Take 13 crystals that contain oxygen. Their bulk modulus, longitudinal speed of sound and Debye temperature were worked out with PET-MAD-S 1.6+D3(BJ) in UPET 0.3.1, and that is what the table shows. The mean atomic mass is just the formula worked out, not something the calculations produce.

<table>
<tr><th>crystal</th><th>bulk modulus (GPa)</th><th>longitudinal speed of sound (km/s)</th><th>mean atomic mass (u)</th><th>elastic Debye temperature (K)</th></tr>
<tr><td>Ti2SnPbO6 (I4mm)</td><td>68</td><td>4.3</td><td>52</td><td>350.4</td></tr>
<tr><td>Si3GeO8 (P2/m)</td><td>284</td><td>10.6</td><td>24</td><td>1051.7</td></tr>
<tr><td>ZnO (P4_2/mnm)</td><td>140</td><td>5.8</td><td>41</td><td>356.6</td></tr>
<tr><td>CaNb2O6 (C2/m)</td><td>100</td><td>6.1</td><td>36</td><td>463.7</td></tr>
<tr><td>TaAgO3 (Fd-3m)</td><td>129</td><td>5.2</td><td>67</td><td>385.7</td></tr>
<tr><td>LiBiTeO6 (Imma)</td><td>88</td><td>5.7</td><td>49</td><td>457.7</td></tr>
<tr><td>AgNbO3 (Fd-3m)</td><td>117</td><td>5.5</td><td>50</td><td>394.2</td></tr>
<tr><td>TiSnO3 (P4mm)</td><td>63</td><td>4.6</td><td>43</td><td>374.1</td></tr>
<tr><td>VAgO3 (Fd-3m)</td><td>153</td><td>5.9</td><td>41</td><td>367.4</td></tr>
<tr><td>AgSbO3 (Fd-3m)</td><td>143</td><td>5.9</td><td>56</td><td>446.7</td></tr>
<tr><td>TiO2 (Pa-3)</td><td>268</td><td>9.5</td><td>27</td><td>788.9</td></tr>
<tr><td>SiSn2PbO8 (Cmmm)</td><td>208</td><td>6.8</td><td>50</td><td>547.6</td></tr>
<tr><td>ZrHfMo4O16 (C2/m)</td><td>31</td><td>3.8</td><td>41</td><td>325.5</td></tr>
</table>

There is a tendency here: where the bulk modulus is higher, the longitudinal speed of sound is usually higher too. An exception is ZnO: its bulk modulus is higher than that of CaNb2O6 (140 GPa against 100 GPa), yet its longitudinal speed of sound is lower (5.8 km/s against 6.1 km/s). Of all the crystals here, the bulk modulus is highest for Si3GeO8 (284 GPa) and lowest for ZrHfMo4O16 (31 GPa).